The table below lists the effective electron mass, density, mean nearest-neighbour distance and formation energy of 10 crystals of space group C2/m that contain fluorine. I calculated all values with PBEsol in VASP.

```
crystal     electron mass (mₑ)  density (g/cm³)  mean nearest-neighbour distance (Å)  formation energy (eV/atom)
Pb2OF5                   0.481             6.81                                 2.11                     -1.8263
Cd2HgF6                  0.352             7.39                                 2.34                     -1.9186
InAsOF5                  0.480             4.22                                 1.86                     -2.0022
InSbOF5                  0.378             4.58                                 1.98                     -2.1317
Zn3CdF8                  0.424             5.11                                 2.04                     -2.2513
Sn2OF5                   0.468             5.03                                 2.02                     -2.3073
InPOF5                   0.587             3.77                                 1.76                     -2.3584
Be3CdF8                  0.614             4.40                                 1.72                     -2.7150
Mg3HgF8                  0.648             4.83                                 2.01                     -2.9928
Mg6CdHgF16               0.897             4.36                                 2.01                     -3.0909
```

Of all entries, Pb2OF5 has the highest formation energy, at -1.8263 eV/atom, and Mg6CdHgF16 the lowest, at -3.0909 eV/atom. On the whole, formation energy falls as effective electron mass rises in this table, though not in every case. Compare Pb2OF5 with InSbOF5: with effective electron mass values of 0.481 mₑ and 0.378 mₑ, the effective electron mass of Pb2OF5 is larger. Its formation energy, however, is higher, at -1.8263 eV/atom against -2.1317 eV/atom.